**Table of transverse speed of sound, effective hole mass, bulk modulus and mean nearest-neighbour distance for crystals of three elements**

For 15 crystals of three elements, the transverse speed of sound, effective hole mass, bulk modulus and mean nearest-neighbour distance given below were calculated with LDA using GPAW 26.7.0.

| crystal | transverse speed of sound (km/s) | hole mass (mₑ) | bulk modulus (GPa) | mean nearest-neighbour distance (Å) |
|---|---|---|---|---|
| SiSn3C4 (P-43m) | 4.1 | 0.50 | 163.9 | 2.003 |
| Si3SnO8 (Pmmm) | 5.6 | 1.33 | 279.6 | 1.797 |
| CaMgSe2 (P4/mmm) | 3.1 | 0.31 | 61.8 | 2.812 |
| MgZn2Se3 (Imm2) | 2.3 | 0.29 | 64.0 | 2.428 |
| SiSnC2 (P-4m2) | 4.8 | 0.39 | 184.3 | 1.968 |
| InB3P4 (I-42m) | 5.0 | 0.25 | 135.3 | 2.033 |
| ZrRhAs (half-Heusler) | 2.8 | 0.37 | 171.8 | 2.596 |
| GaInS3 (R3c) | 2.4 | 0.59 | 92.6 | 2.410 |
| TiCoBi (half-Heusler) | 2.5 | 0.67 | 150.5 | 2.549 |
| ZrGeO4 (Cmmm) | 4.4 | 1.65 | 238.9 | 1.927 |
| HfGeO4 (I-4m2) | 2.9 | 3.79 | 205.1 | 1.916 |
| GaAlP2 (P-4m2) | 3.9 | 0.28 | 91.2 | 2.352 |
| InAlSb2 (P-4m2) | 2.2 | 0.09 | 52.6 | 2.682 |
| LiYTe2 (R-3m) | 2.1 | 0.43 | 39.7 | 2.966 |
| HfRhAs (half-Heusler) | 2.4 | 0.27 | 177.6 | 2.587 |

Si3SnO8 shows the highest transverse speed of sound in the table (5.6 km/s), while LiYTe2 shows the lowest transverse speed of sound (2.1 km/s). A higher transverse speed of sound tends to go with a smaller mean nearest-neighbour distance, although not in every case.

Take CaMgSe2 and MgZn2Se3. The transverse speed of sound of CaMgSe2 is higher, 3.1 km/s against 2.3 km/s, but its mean nearest-neighbour distance, 2.812 Å, is larger than that of MgZn2Se3, 2.428 Å. Of the entries, 3 contain silicon. Their transverse speed of sound averages 4.8 km/s, against 3.0 km/s for the others.